Computed change in volume per atom and density of states near the Fermi level of point defects in crystals that contain gold

The data cover 13 point defects in crystals that contain gold. For each one the table gives the change in volume per atom and density of states near the Fermi level. We calculated them with r2SCAN, using VASP.

| crystal | crystal structure | defect | change in volume (%) | DOS within 0.4 eV of the Fermi level (states/eV per atom) |
|---|---|---|---|---|
| SrAuSi3 | I4mm | As-doped, cell of 25 atoms | 1.368 | 0.25 |
| LiAu3 | Cu3Au type | 25% Pd | 1.224 | 0.28 |
| Au2Bi | cubic Laves | 6.25% Cd | 0.804 | 0.26 |
| BaLaAuSi3 | Amm2 | As-doped, cell of 24 atoms | 0.431 | 0.42 |
| Au3Pt4 | R-3m | 6.25% Pd | -0.118 | 0.93 |
| Ga2InAu2 | P6_3/mmc | Cd-doped, cell of 30 atoms | -0.162 | 0.32 |
| InAuO2 | R-3m | 7.14% N | -0.272 | 0.26 |
| Au | fcc | V-doped, cell of 27 atoms | -0.316 | 0.39 |
| KIn6Au4 | P-6m2 | 8.33% Cd | -0.334 | 0.34 |
| Ta3Au | Pm-3n | Pt-doped, cell of 32 atoms | -0.336 | 1.04 |
| AuSnBi | P3m1 | Al-doped, cell of 27 atoms | -0.899 | 0.48 |
| AuSn | NiAs type | Mg-doped, cell of 32 atoms | -1.048 | 0.30 |
| Cs4Au7Sn2 | R-3m | Al-doped, cell of 26 atoms | -1.839 | 0.23 |

The largest change in volume per atom belongs to As-doped SrAuSi3 (1.368 %). The smallest change in volume per atom belongs to Al-doped Cs4Au7Sn2 (-1.839 %). The density of states near the Fermi level does not follow the change in volume per atom in any clear way in these data. The change in volume per atom is almost equal for KIn6Au4 with 8.33% Cd and Pt-doped Ta3Au, at -0.334 % and -0.336 %. The density of states near the Fermi level is not: 0.34 states/eV per atom for KIn6Au4 with 8.33% Cd, 1.04 states/eV per atom for Pt-doped Ta3Au. Of the crystals listed, 3 contain tin. On average their change in volume per atom is -1.262 %. The other crystals average 0.229 %.